For 8 crystals of the Cu3Au type, the bulk modulus and lattice parameter a were calculated with r2SCAN in the unnamed plane-wave code and are given in the table.

```
crystal  bulk modulus (GPa)   a (Å)
ThY3                  40.80  5.0762
LuMg3                 43.77  4.5918
Th3Y                  51.05  5.0566
YPb3                  54.53  4.8605
Ti3Au                144.04  4.0538
CoAu3                152.75  4.0301
Zn3Mo                153.68  3.8256
ZrRu3                241.19  3.9348
```

Where the lattice parameter a is larger, the bulk modulus is usually lower. This does not hold for Th3Y and LuMg3. The lattice parameter a of Th3Y is larger, 5.0566 Å against 4.5918 Å, while its bulk modulus is higher, 51.05 GPa against 43.77 GPa.